Calculated transverse speed of sound, minimum optical phonon frequency, basal-plane lattice thermal conductivity at 300 K and Young's modulus of crystals that contain oxygen

For this exercise, the transverse speed of sound, minimum optical phonon frequency, basal-plane lattice thermal conductivity at 300 K and Young's modulus of 16 crystals that contain oxygen were calculated with PET-OMat-S, using UPET, and collected in the table below.

| crystal | transverse speed of sound (km/s) | min. optical phonon at Γ (cm⁻¹) | basal-plane lattice thermal conductivity at 300 K (W/(m K)) | Young's modulus (GPa) |
|---|---|---|---|---|
| La2O3 (P-3m1) | 2.355 | 97.7 | 3 | 98.1 |
| ZrO2 (P4_2/nmc) | 3.144 | 91.7 | 4 | 156.9 |
| SiO2 (P3_221) | 4.179 | 120.4 | 4 | 95.7 |
| GeO2 (P3_221) | 2.617 | 115.5 | 5 | 66.5 |
| LaScO3 (P-6m2) | 2.886 | 88.8 | 7 | 92.3 |
| LaLuO3 (P-6m2) | 2.314 | 68.9 | 8 | 87.5 |
| LiSnBO4 (I-4) | 3.168 | 187.3 | 8 | 105.4 |
| MgTiO3 (R3c) | 4.426 | 225.7 | 9 | 191.6 |
| ScGaIn2O6 (P-6m2) | 3.343 | 75.9 | 11 | 170.8 |
| GaBO3 (R-3c) | 4.489 | 197.3 | 12 | 244.6 |
| MgSiO3 (R3c) | 5.924 | 260.1 | 15 | 335.7 |
| AlGaIn2O6 (P-6m2) | 3.645 | 86.2 | 18 | 208.3 |
| TiSiO4 (I-4m2) | 4.865 | 238.0 | 18 | 232.1 |
| GaInO3 (P6_3/mmc) | 3.361 | 81.3 | 18 | 190.1 |
| MgSiO3 (R-3) | 5.674 | 266.5 | 22 | 293.4 |
| Al2CO (P-4m2) | 5.831 | 299.9 | 52 | 250.0 |

The highest basal-plane lattice thermal conductivity at 300 K in the table belonged to Al2CO, at 52 W/(m K), while La2O3 had the lowest basal-plane lattice thermal conductivity at 300 K, at 3 W/(m K). The table showed a tendency for the basal-plane lattice thermal conductivity at 300 K to be higher in crystals whose Young's modulus was higher.

This did not hold for ZrO2 and LaLuO3. Although the Young's modulus was higher for ZrO2 (156.9 GPa) than for LaLuO3 (87.5 GPa), the basal-plane lattice thermal conductivity at 300 K of ZrO2 (4 W/(m K)) was lower than that of LaLuO3 (8 W/(m K)). The comparison of La2O3 and GeO2 gave a further exception. For La2O3 the Young's modulus came out higher, at 98.1 GPa against 66.5 GPa, and the basal-plane lattice thermal conductivity at 300 K came out lower, at 3 W/(m K) against 5 W/(m K).